The table lists density, formation energy and volume per atom for 19 crystals that contain boron, calculated with rev-vdW-DF2 in VASP 6.6.1. Mean atomic mass is not a calculated result. It follows from the formula.

| crystal | structure | density (g/cm³) | mean atomic mass (u) | formation energy (eV/atom) | volume per atom (Å³) |
|---|---|---|---|---|---|
| Ga2InB3Sb6 | P3m1 | 6.42 | 85 | 0.308 | 21.9 |
| Ga3InB2N6 | P3m1 | 5.33 | 36 | 0.176 | 11.1 |
| GaBSbP | R3m | 5.18 | 58 | 0.012 | 18.7 |
| B2SbN3 | R-3c | 4.74 | 31 | -0.256 | 10.8 |
| GaInBN3 | P6_3/m | 4.69 | 40 | -0.273 | 14.0 |
| GaBAsP | R3m | 4.52 | 47 | -0.112 | 17.1 |
| B3SbN4 | C2/m | 3.94 | 26 | -0.657 | 11.1 |
| AlB5As6 | Amm2 | 3.78 | 44 | 0.471 | 19.4 |
| AlBAs2 | Pmma | 3.61 | 47 | 0.377 | 21.6 |
| Ga2B4PN5 | P3m1 | 3.40 | 24 | -0.477 | 11.5 |
| AlBN2 | R3m | 3.30 | 16 | -1.103 | 8.3 |
| B6SbN5 | R32 | 3.09 | 21 | -0.376 | 11.5 |
| AlGaB2P4 | Pmm2 | 3.07 | 30 | 0.296 | 16.4 |
| AlB4SbN4 | Cm | 3.00 | 25 | -0.468 | 13.7 |
| GaB5P2N4 | Amm2 | 2.75 | 20 | -0.035 | 12.2 |
| Al2B4P3N3 | P3m1 | 2.66 | 19 | -0.023 | 12.1 |
| ScB5P6 | Amm2 | 2.43 | 24 | 0.162 | 16.2 |
| Al3B5N8 | Pm | 2.41 | 15 | -1.004 | 10.7 |
| BN | Fmm2 | 2.30 | 12 | -1.365 | 8.9 |

Crystals with a higher formation energy mostly have a larger volume per atom as well. Ga3InB2N6 and GaInBN3 go against this tendency. Ga3InB2N6 has the higher formation energy (0.176 eV/atom against -0.273 eV/atom), yet its volume per atom is smaller: 11.1 Å³ against 14.0 Å³. For the 12 crystals that contain nitrogen, the mean volume per atom comes to 11.3 Å³. The other crystals give 18.8 Å³.